The table lists the effective electron mass and mean nearest-neighbour distance of 8 crystals of four elements. I calculated all values with PBE in CP2K.

```
crystal,electron mass (mₑ),mean nearest-neighbour distance (Å)
ScAl2InN4 (P-42m),0.3,1.9842
HfZnO2F2 (R3m),0.5,2.1277
LiTa2CuO6 (R3),0.9,1.9618
MgZnFeH6 (F-43m),0.9,1.7110
HfTi2Pb3O9 (P4mm),0.9,2.0441
AlInCu2O4 (P-3m1),0.5,1.9321
Hf2SiGeO8 (I-4),1.2,1.7994
In2SiGeO7 (Cm),0.3,1.7777
```

At the top of the mean nearest-neighbour distance range is HfZnO2F2 with 2.1277 Å, and at the bottom is MgZnFeH6 with 1.7110 Å. The mean nearest-neighbour distance does not follow the effective electron mass in any clear way here.